Minimum direct gap and formation energy for a set of crystals that contain tellurium

The table below lists the minimum direct gap and formation energy of 11 crystals that contain tellurium, which we calculate with PBEsol in VASP 6.6.1.

| crystal | structure | minimum direct gap (eV) | formation energy (eV/atom) |
|---|---|---|---|
| CdCu2SiTe4 | Ama2 | 0.21 | -0.108 |
| ZnBeHgTe3 | P3m1 | 0.50 | -0.234 |
| Ga2TeSe2 | P1 | 1.07 | -0.454 |
| LaScB2Te6 | R-3 | 1.08 | -0.334 |
| K2LaScTe4 | C2/m | 1.13 | -1.325 |
| LaLuCu2Te2O2 | P4mm | 1.23 | -1.850 |
| NaY3TeSeS3 | P-6 | 1.34 | -1.332 |
| K2LaYTe4 | C2/m | 1.44 | -1.415 |
| Mg2Zn3BeTe6 | P3m1 | 1.49 | -0.490 |
| Mg3Te2S | P3m1 | 1.60 | -0.964 |
| Ca4Te3Se | P-4m2 | 2.34 | -1.468 |

The minimum direct gap is largest for Ca4Te3Se, at 2.34 eV, and smallest for CdCu2SiTe4, at 0.21 eV. On the whole, the formation energy falls as the minimum direct gap rises, with some exceptions. Compared with LaLuCu2Te2O2, Mg3Te2S has a larger minimum direct gap, 1.60 eV against 1.23 eV, but a formation energy that is higher, -0.964 eV/atom against -1.850 eV/atom. Likewise, Mg2Zn3BeTe6 has a larger minimum direct gap than K2LaScTe4 (1.49 eV versus 1.13 eV) and still has a formation energy that is higher, with -0.490 eV/atom against -1.325 eV/atom.